The following table brings together 6 sulfur-doped crystals that contain selenium, with distance to the site's neighbours and gap between filled and empty levels for each, as calculated with GFN1-xTB in the program tblite 0.8.0.

\begin{tabular}{lrrrr}
\hline
crystal & crystal structure & defect & mean distance to neighbours (Å) & gap between filled and empty levels (eV) \\
\hline
WSe2 & P6\_3/mmc & S-doped, cell of 24 atoms & 2.422 & 1.343 \\
WMoSe4 & P-6m2 & S-doped, cell of 24 atoms & 2.426 & 1.134 \\
WMo2Se6 & Cm & S-doped, cell of 27 atoms & 2.434 & 1.212 \\
PtSe2 & – & S-doped, sheet, cell of 36 atoms & 2.438 & 1.036 \\
WMo3TeSe7 & Cm & S-doped, cell of 24 atoms & 2.464 & 0.970 \\
ZrSe2 & Pca2\_1 & S-doped, cell of 24 atoms & 2.724 & 0.411 \\
\hline
\end{tabular}

In most cases, the crystals with the larger distance to the site's neighbours turn out to be the ones with the smaller gap between filled and empty levels. The comparison between S-doped WMo2Se6 and S-doped WMoSe4 breaks the pattern. The distance to the site's neighbours is 2.434 Å for S-doped WMo2Se6 and 2.426 Å for S-doped WMoSe4, but the gap between filled and empty levels of S-doped WMo2Se6, 1.212 eV, is larger than the 1.134 eV found for S-doped WMoSe4.